Point defects in crystals that contain arsenic: defect formation energy and density of states near the Fermi level

For 8 point defects in crystals that contain arsenic, the table gives the defect formation energy and density of states near the Fermi level obtained from PBEsol calculations in Quantum ESPRESSO.

| crystal | crystal structure | defect | defect formation energy (eV) | DOS within 0.4 eV of the Fermi level (states/eV per atom) |
|---|---|---|---|---|
| NiAs | NiAs type | Ni-on-As antisite, cell of 32 atoms | 1.943 | 0.63 |
| NiRhAs | P4/nmm | As-on-Rh antisite, cell of 24 atoms | 2.936 | 0.40 |
| TaNbAsP | Imm2 | As-on-Ta antisite, cell of 36 atoms | 3.681 | 0.31 |
| SrZrAs2 | R-3m | Zr-on-Sr antisite, cell of 28 atoms | 0.807 | 0.25 |
| In3As2N | P3m1 | As interstitial, cell of 25 atoms | 0.875 | 0.22 |
| Li2AlAuAs2 | R3m | Au-on-Al antisite, cell of 24 atoms | 0.179 | 0.18 |
| GaBAsP | P3m1 | P-on-B antisite, cell of 36 atoms | 0.818 | 0.16 |
| AlGaAsN | R3m | As-on-N antisite, cell of 28 atoms | -0.034 | 0.14 |

In general, a higher density of states near the Fermi level goes with a higher defect formation energy in this table. The tendency does not hold for the Ni-on-As antisite in NiAs and the As-on-Ta antisite in TaNbAsP. Of the two, the Ni-on-As antisite in NiAs has the higher density of states near the Fermi level (0.63 states/eV per atom against 0.31 states/eV per atom), while its defect formation energy is lower: 1.943 eV against 3.681 eV. All defects are taken as neutral, with energies referred to atoms exchanged with the pure elements.